## Calculated maximum atomic spin moment, density of states near the Fermi level and substitution energy for phosphorus-doped crystals

Calculations with PBE+D3(BJ) in VASP 6.6.1 supplied the maximum atomic spin moment, density of states near the Fermi level and substitution energy for the 7 phosphorus-doped crystals listed here.

```
crystal    crystal structure                                                             defect  max. spin moment of an atom (μB)  DOS within 0.4 eV of the Fermi level (states/eV per atom)  substitution energy (eV)
ZrVS4                  P-6m2  P-doped, +1% biaxial strain in the (0001) plane, cell of 24 atoms                             0.854                                                      0.477                      2.50
ScVTe2Se2              P-6m2                                          P-doped, cell of 24 atoms                             0.739                                                      0.619                      0.95
VMoS4                  P-6m2                                          P-doped, cell of 24 atoms                             0.728                                                      0.410                      1.78
VMoSeS3                 P3m1                                          P-doped, cell of 24 atoms                             0.704                                                      0.465                      1.28
VWSe2S2                P-6m2                                          P-doped, cell of 24 atoms                             0.528                                                      0.370                      1.34
VWO4                   P-6m2                                          P-doped, cell of 24 atoms                             0.525                                                      0.356                      4.14
TiMoTe2S2              P-6m2                                          P-doped, cell of 24 atoms                             0.164                                                      0.636                      0.41
```

Where the substitution energy is higher, the density of states near the Fermi level is generally lower. One departure from the rule concerns P-doped ZrVS4 and P-doped VWSe2S2. Although P-doped ZrVS4 has the higher substitution energy (2.50 eV, compared with 1.34 eV), its density of states near the Fermi level of 0.477 states/eV per atom is higher than the 0.370 states/eV per atom of P-doped VWSe2S2. The density of states near the Fermi level ranges from 0.356 states/eV per atom for P-doped VWO4 to 0.636 states/eV per atom for P-doped TiMoTe2S2. These energies describe neutral defects, where atoms are exchanged with the pure elements.